## Values of change in volume per atom and distance to the site's neighbours calculated for point defects in crystals that contain sulfur

Calculated values of change in volume per atom and distance to the site's neighbours for 10 point defects in crystals that contain sulfur are collected in the table. All calculations used rev-vdW-DF2 and were run in CP2K 2026.2.

```
crystal    crystal structure                                                             defect  change in volume (%)  mean distance to neighbours (Å)
Mo4Se7S                 P3m1                                                           8.33% Sb                  2.77                            2.738
SnS2               CdI2 type                                         Rh-doped, cell of 27 atoms                 -4.08                            2.404
WMoS4                  P-6m2                   25% Sc, −0.5% biaxial strain in the (0001) plane                 -0.71                            2.462
ZrHfS4                  P2/m  As-doped, +2% biaxial strain in the (100) plane, cell of 24 atoms                 -0.88                            2.694
BiSI                    Pnma                                         Pb-doped, cell of 24 atoms                 -0.20                            2.890
MoS2                P6_3/mmc                                                           12.5% Hf                  1.65                            2.488
TaMoSe2S2                R3m                                         Sb-doped, cell of 24 atoms                  0.85                            2.794
W2TeS3                Pmn2_1                                          P-doped, cell of 24 atoms                 -2.69                            2.440
TiS2               CdI2 type                                         Ta-doped, cell of 27 atoms                  0.61                            2.441
HfSeS                     Cm                                                            11.1% N                 -1.58                            2.040
```

No crystal in the table exceeds Pb-doped BiSI in distance to the site's neighbours, at 2.890 Å, and none falls below HfSeS with 11.1% N, at 2.040 Å. Crystals with a larger distance to the site's neighbours tend to have a larger change in volume per atom as well. The trend does not hold for As-doped ZrHfS4 relative to Ta-doped TiS2. The distance to the site's neighbours is larger for As-doped ZrHfS4 (2.694 Å) than for Ta-doped TiS2 (2.441 Å), while the change in volume per atom is smaller for As-doped ZrHfS4 (-0.88 %) than for Ta-doped TiS2 (0.61 %). Comparing Pb-doped BiSI with MoS2 with 12.5% Hf gives a further deviation, since Pb-doped BiSI combines the larger distance to the site's neighbours (2.890 Å, against 2.488 Å for MoS2 with 12.5% Hf) with the smaller change in volume per atom (-0.20 %, against 1.65 %). The distance to the site's neighbours is 2.440 Å for P-doped W2TeS3 and 2.441 Å for Ta-doped TiS2, nearly equal, whereas the change in volume per atom is clearly different at -2.69 % and 0.61 % respectively.